### Films with (10-10) faces: surface energy and mean nearest-neighbour distance

The following table covers 12 films with (10-10) faces. The surface energy and mean nearest-neighbour distance given there were calculated in LAMMPS 22 Jul 2025 with EAM.

| crystal | crystal structure | film | surface energy (J/m²) | mean nearest-neighbour distance (Å) |
|---|---|---|---|---|
| Mg(10-10) | hcp | 16.5 Å | 0.38 | 3.152 |
| Ag(10-10) | P6_3/mmc | 10.2 Å | 0.66 | 2.861 |
| Al(10-10) | hcp | 19.7 Å | 0.90 | 2.811 |
| TaW6(10-10) | R-3 | 10.3 Å | 2.69 | 2.707 |
| AuPd(10-10) | R-3m | 6.5 Å | 1.38 | 2.706 |
| NiAu(10-10) | R-3m | 6.5 Å | 1.27 | 2.531 |
| Cu(10-10) | hcp | 10.9 Å | 1.25 | 2.529 |
| AlCu(10-10) | R-3m | 6.3 Å | 1.39 | 2.517 |
| NiPt(10-10) | R-3m | 3.9 Å | 2.66 | 2.495 |
| AlNi(10-10) | R-3m | 5.5 Å | 1.79 | 2.469 |
| Ni(10-10) | hcp | 4.2 Å | 1.76 | 2.443 |
| Fe2Ni(10-10) | P-3m1 | 3.5 Å | 1.82 | 2.369 |

The mean nearest-neighbour distance and the surface energy tend to move in opposite directions: crystals with a larger mean nearest-neighbour distance mostly show a lower surface energy. This does not hold for TaW6(10-10) and AlCu(10-10). The mean nearest-neighbour distance of TaW6(10-10) is larger, at 2.707 Å against 2.517 Å, but its surface energy is higher, at 2.69 J/m² against 1.39 J/m². Although the mean nearest-neighbour distance of AlCu(10-10) and that of NiPt(10-10) are almost equal, at 2.517 Å and 2.495 Å, their surface energy differs clearly: 1.39 J/m² against 2.66 J/m².